# Table of minimum direct gaps for crystals of space group C2/c that contain oxygen

The table lists the minimum direct gaps of 10 crystals of space group C2/c that contain oxygen, calculated with PBEsol in Quantum ESPRESSO. The mean atomic mass given for each crystal follows from its formula alone.

```
crystal,minimum direct gap (eV),mean atomic mass (u)
HfMo2O8,2.972,45.31
Ag2GeO2,1.400,64.07
Sr2TeO5,2.590,47.85
La2SO6,4.981,45.10
AlCuSi2O6,2.782,24.27
Ba2TeO5,2.432,60.28
BiSbO4,2.751,65.79
MgSiO3,4.770,20.08
Ca2TeO5,2.652,35.97
MgZnSi2O6,4.220,24.18
```

Of the crystals listed, La2SO6 has the largest minimum direct gap (4.981 eV) and Ag2GeO2 the smallest (1.400 eV). As a rule, though not always, a higher mean atomic mass comes with a smaller minimum direct gap. HfMo2O8 does not follow this pattern: its mean atomic mass is higher than that of Ca2TeO5 (45.31 u against 35.97 u), yet its minimum direct gap is larger (2.972 eV against 2.652 eV).